Calculated values of minimum direct gaps are given for 6 crystals that contain sulfur. The calculations used MS2 in GPAW. The geometries used were relaxed with r2SCAN in advance. The mean atomic mass is fixed by the formula and does not depend on the calculations. Such calculations cannot confirm that all of these crystals can be made. Some have so far existed only on paper.

| crystal | minimum direct gap (eV) | mean atomic mass (u) |
|---|---|---|
| AuCSN (R3m) | 1.782 | 64 |
| Mg5Hg3SeS7 (P3m1) | 0.899 | 64 |
| GaCdS2Cl (P2/m) | 1.087 | 56 |
| ZnAg2SnS4 (I-42m) | 0.543 | 66 |
| Mg4TeSeS2 (Cm) | 2.605 | 46 |
| CdZnS2 (P3m1) | 1.670 | 60 |

As a tendency, a higher mean atomic mass goes with a smaller minimum direct gap. Compare AuCSN with GaCdS2Cl: the mean atomic mass is 64 u against 56 u, so higher for AuCSN, while the minimum direct gap of AuCSN is larger, 1.782 eV against 1.087 eV. Values of minimum direct gap range from 0.543 eV for ZnAg2SnS4 to 2.605 eV for Mg4TeSeS2.